For 11 crystals that contain silicon, the effective electron mass and minimum direct gap were computed at the AM05 level with VASP 6.6.1. The table gives the results. All crystals entered the calculations in structures previously relaxed with PBE. No calculation was needed for the mean atomic mass, which follows from the formula.

<table>
<tr><th>crystal</th><th>electron mass (mₑ)</th><th>minimum direct gap (eV)</th><th>mean atomic mass (u)</th></tr>
<tr><td>Zr2HfSiO8 (Pmm2)</td><td>0.412</td><td>1.65</td><td>43.08</td></tr>
<tr><td>Si2SnO6 (C222)</td><td>0.632</td><td>3.24</td><td>30.10</td></tr>
<tr><td>Si2CO6 (C222)</td><td>0.547</td><td>5.98</td><td>18.24</td></tr>
<tr><td>Si2GeSnO8 (P2/m)</td><td>0.285</td><td>2.15</td><td>31.29</td></tr>
<tr><td>HfSi2O6 (C222)</td><td>0.590</td><td>5.25</td><td>36.74</td></tr>
<tr><td>SiSn3O8 (Cmmm)</td><td>0.206</td><td>1.05</td><td>42.68</td></tr>
<tr><td>SiSn3O8 (Pmmm)</td><td>0.193</td><td>0.82</td><td>42.68</td></tr>
<tr><td>La2Si3N4O3 (P-42_1m)</td><td>1.091</td><td>3.18</td><td>38.84</td></tr>
<tr><td>Si3GeO8 (Immm)</td><td>0.397</td><td>3.41</td><td>23.74</td></tr>
<tr><td>ZrSi2O6 (C222)</td><td>0.674</td><td>5.40</td><td>27.04</td></tr>
<tr><td>Lu2Si3N4O3 (P-42_1m)</td><td>0.472</td><td>3.26</td><td>44.85</td></tr>
</table>

In most pairs of crystals, the one with the higher mean atomic mass has the smaller minimum direct gap. Compare Lu2Si3N4O3 and Si2GeSnO8: the mean atomic mass is 44.85 u for Lu2Si3N4O3 and 31.29 u for Si2GeSnO8, while the minimum direct gap is 3.26 eV and 2.15 eV. Against the tendency, the minimum direct gap of Lu2Si3N4O3 is larger. The comparison of HfSi2O6 with Si2SnO6 gives one more exception. With 36.74 u, the mean atomic mass of HfSi2O6 is higher than the 30.10 u of Si2SnO6, but the minimum direct gap of HfSi2O6 is larger, 5.25 eV against 3.24 eV. Averaged over the 4 crystals that contain tin, the minimum direct gap is 1.81 eV. The remaining crystals average 4.02 eV. At the top of the minimum direct gap range stands Si2CO6 with 5.98 eV. At the bottom stands SiSn3O8 (Pmmm) with 0.82 eV.